### Crystals that contain arsenic and their calculated minimum direct gaps

The table below lists the minimum direct gaps of 10 crystals that contain arsenic, calculated with r2SCAN in GPAW. These values refer to structures relaxed beforehand with PBEsol. For clarity, the mean atomic mass is derived from the formula and is not a calculated result.

| crystal | minimum direct gap (eV) | mean atomic mass (u) |
|---|---|---|
| Ca2AsCl (P3m1) | 2.139 | 47.63 |
| AlGa2AsP2 (Cm) | 2.014 | 50.55 |
| Al3AsP2 (Imm2) | 1.920 | 36.30 |
| Al2In2AsP3 (Amm2) | 1.764 | 56.43 |
| K4CdAs2 (R-3m) | 1.117 | 59.81 |
| Ga5SbAs2P4 (Cm) | 0.981 | 62.01 |
| SrCd2As2 (P-3m1) | 0.752 | 92.46 |
| Rb2Li2AsBr (R3m) | 0.703 | 56.61 |
| ZnSnAs2 (I-42d) | 0.361 | 83.48 |
| AlGa2SbAs2 (P3m1) | 0.295 | 73.01 |

AlGa2SbAs2 shows the smallest minimum direct gap (0.295 eV), and Ca2AsCl the largest (2.139 eV). As a rule, though not without exceptions, a higher mean atomic mass goes together with a smaller minimum direct gap in this table.

Compare Ga5SbAs2P4 with Rb2Li2AsBr. The mean atomic mass is 62.01 u for Ga5SbAs2P4 and 56.61 u for Rb2Li2AsBr, so it is higher for Ga5SbAs2P4, yet the minimum direct gap of Ga5SbAs2P4, 0.981 eV, is larger than the 0.703 eV of Rb2Li2AsBr. Al2In2AsP3 and Rb2Li2AsBr are practically equal in mean atomic mass (56.43 u, 56.61 u) yet differ clearly in minimum direct gap (1.764 eV, 0.703 eV). For the 4 crystals that contain phosphorus, the minimum direct gap averages 1.670 eV. The remaining crystals average 0.894 eV.